Films with (11-20) faces that contain carbon: surface energy and mean nearest-neighbour distance

This table covers surface energy and mean nearest-neighbour distance for 8 films with (11-20) faces that contain carbon. The numbers come from calculations. They were run in MACE 0.3.16 with MACE-MPA-0+D3(BJ).

```
crystal           crystal structure   film  surface energy (J/m²)  mean nearest-neighbour distance (Å)
HfTiSi2C4(11-20)               P3m1  8.1 Å                    1.6                                1.888
Al2CS(11-20)                   P3m1  5.2 Å                    1.5                                2.002
Al2TeC(11-20)                   R3m  5.4 Å                    0.9                                2.093
HfSiC2(11-20)                   R3m  5.0 Å                    1.6                                1.894
TiSiC2(11-20)                  P3m1  9.7 Å                    2.4                                1.859
SrMg2CO(11-20)                 P3m1  5.6 Å                    1.2                                2.192
HfC(11-20)                   P6_3mc  7.6 Å                    1.0                                2.193
Al2CO(11-20)                  P-6m2  3.5 Å                    1.6                                1.919
```

HfC(11-20) has the largest mean nearest-neighbour distance in the table, at 2.193 Å. TiSiC2(11-20) has the smallest, at 1.859 Å. The surface energy tends to go against the mean nearest-neighbour distance. Crystals whose mean nearest-neighbour distance is larger mostly have a surface energy that is lower. An exception is SrMg2CO(11-20) compared with Al2TeC(11-20). Its mean nearest-neighbour distance is larger: 2.192 Å versus 2.093 Å. Its surface energy is higher: 1.2 J/m² versus 0.9 J/m².